### How point defects in crystals that contain gallium compare in maximum gap near the Fermi level and maximum shift of a host atom

What follows are the calculated maximum gap near the Fermi level and maximum shift of a host atom of 11 point defects in crystals that contain gallium. The method was r2SCAN, and the program was the unnamed code.

```
crystal     crystal structure                                                      defect  max. gap near the Fermi level (eV)  max. shift of a host atom (Å)
AlGa2InO6                  Cm         O vacancy (next to 2 Ga and 1 In), cell of 29 atoms                               2.370                           0.53
GaInSbP                P222_1                                 P vacancy, cell of 31 atoms                               0.660                           0.66
Al2Ga3InN6                 Cm                  Ga vacancy (site 3 of 3), cell of 35 atoms                               1.201                           0.27
Ga2In2Te5S                 Cm  S-on-Te antisite (next to 1 Ga and 2 In), cell of 30 atoms                               0.238                           0.19
Al2GaInN4                 I-4                         In-on-Ga antisite, cell of 40 atoms                               2.476                           0.16
Ga3InAs4                 Amm2                  Ga vacancy (site 2 of 2), cell of 31 atoms                               0.648                           0.22
Ga3InCu4O8               P2/m           In-on-Ga antisite (site 2 of 3), cell of 32 atoms                               1.033                           0.15
AlGa2N3                  Imm2         N vacancy (next to 1 Al and 3 Ga), cell of 29 atoms                               2.061                           0.14
Ga2BP3                     Cc                            B interstitial, cell of 37 atoms                               1.018                           0.71
LaGaO3                   Imma                         Ga-on-La antisite, cell of 30 atoms                               3.143                           0.62
Ga2O3                    C2/m                  Ga vacancy (4-fold site), cell of 29 atoms                               1.784                           0.15
```

Of all the crystals here, the Ga-on-La antisite in LaGaO3 has the largest maximum gap near the Fermi level, at 3.143 eV. The S-on-Te antisite in Ga2In2Te5S has the smallest, at 0.238 eV. The maximum shift of a host atom and the maximum gap near the Fermi level do not follow each other in any obvious way. Crystals that contain oxygen number 4 here. They have a mean maximum gap near the Fermi level of 2.083 eV, while the others have one of 1.186 eV.